Films that contain carbon: electron affinity, band gap and ionisation energy

The table below lists the electron affinity, band gap and ionisation energy of 16 films that contain carbon, all calculated with PBE in VASP 6.6.1.

<table>
<tr><th>crystal</th><th>crystal structure</th><th>film</th><th>electron affinity (eV)</th><th>band gap (eV)</th><th>ionisation energy (eV)</th></tr>
<tr><td>Al2CO(11-20)</td><td>P-6m2</td><td>5.2 Å</td><td>3.1</td><td>1.743</td><td>4.830</td></tr>
<tr><td>SiC(110)</td><td>zinc blende</td><td>4.7 Å, H-capped</td><td>2.5</td><td>2.724</td><td>5.241</td></tr>
<tr><td>Si6SnC(11-20)</td><td>R3m</td><td>3.8 Å</td><td>4.5</td><td>0.181</td><td>4.667</td></tr>
<tr><td>PbCO3(001)</td><td>Pnma</td><td>4.3 Å</td><td>2.5</td><td>3.329</td><td>5.782</td></tr>
<tr><td>Cs2PtC2(11-20)</td><td>P-3m1</td><td>11.5 Å</td><td>1.2</td><td>0.681</td><td>1.861</td></tr>
<tr><td>Si6GeC(11-20)</td><td>P3m1</td><td>3.7 Å</td><td>4.4</td><td>0.762</td><td>5.144</td></tr>
<tr><td>Si3C(11-20)</td><td>R3m</td><td>3.4 Å</td><td>4.2</td><td>0.789</td><td>5.014</td></tr>
<tr><td>Si3GeC2(110)</td><td>C222_1</td><td>13.7 Å</td><td>4.1</td><td>0.638</td><td>4.718</td></tr>
<tr><td>HfSiC2(11-20)</td><td>P6_3mc</td><td>8.3 Å</td><td>2.7</td><td>1.085</td><td>3.819</td></tr>
<tr><td>HgSnCO(11-20)</td><td>R3m</td><td>14.5 Å</td><td>5.1</td><td>0.225</td><td>5.305</td></tr>
<tr><td>LiC(100)</td><td>Immm</td><td>7.3 Å</td><td>2.6</td><td>3.400</td><td>5.994</td></tr>
<tr><td>VTlC2(11-20)</td><td>R3m</td><td>7.0 Å</td><td>3.5</td><td>0.243</td><td>3.747</td></tr>
<tr><td>TiC(110)</td><td>zinc blende</td><td>6.7 Å</td><td>3.4</td><td>0.350</td><td>3.763</td></tr>
<tr><td>SiGe2C(11-20)</td><td>P3m1</td><td>7.2 Å</td><td>4.5</td><td>0.207</td><td>4.709</td></tr>
<tr><td>TiSiC2(11-20)</td><td>P3m1</td><td>6.4 Å</td><td>3.6</td><td>0.877</td><td>4.506</td></tr>
<tr><td>BaCO3(11-20)</td><td>R3m</td><td>10.8 Å</td><td>1.2</td><td>3.874</td><td>5.099</td></tr>
</table>

When we compare the band gap with the electron affinity, we see that a larger band gap usually comes with a smaller electron affinity. One case that goes against this is Al2CO(11-20) compared with Cs2PtC2(11-20). With a band gap of 1.743 eV against 0.681 eV, Al2CO(11-20) has the larger band gap, but its electron affinity of 3.1 eV is larger than the 1.2 eV of Cs2PtC2(11-20). BaCO3(11-20) comes out with the largest band gap in the table, 3.874 eV, while Si6SnC(11-20) has the smallest, 0.181 eV.